## A table of crystals of space group P3m1 that contain tin with their Young's modulus, bulk modulus and elastic constant C11

We start from a table of 10 crystals of space group P3m1 that contain tin. The columns give the Young's modulus, bulk modulus and elastic constant C11, which were obtained from PBEsol calculations run in GPAW. Note the difference in kind here: the mean atomic mass comes from the formula alone, not from the calculations.

| crystal | mean atomic mass (u) | Young's modulus (GPa) | bulk modulus (GPa) | C11 (GPa) |
|---|---|---|---|---|
| GeSn2Te2Se | 107 | 70.86 | 44.54 | 92 |
| SiGeSn2 | 85 | 57.38 | 52.85 | 75 |
| Ge3Sn2C | 78 | 96.18 | 70.56 | 120 |
| Ge2SnSe2S | 76 | 78.61 | 49.22 | 109 |
| GeSnSeS | 76 | 38.47 | 29.07 | 54 |
| SiGe4Sn | 73 | 99.74 | 65.26 | 122 |
| Si2Ge2SnC | 55 | 141.13 | 90.66 | 172 |
| ZnSnN2 | 53 | 158.99 | 142.61 | 241 |
| SiSnC2 | 43 | 282.96 | 169.45 | 332 |
| Si3SnC4 | 31 | 347.73 | 193.29 | 402 |

The Young's modulus ranges from 38.47 GPa for GeSnSeS up to 347.73 GPa for Si3SnC4. Here the order by Young's modulus and the order by elastic constant C11 are identical, row for row. The 7 crystals that contain germanium have a mean Young's modulus of 83.20 GPa. For the others, the mean is 263.23 GPa.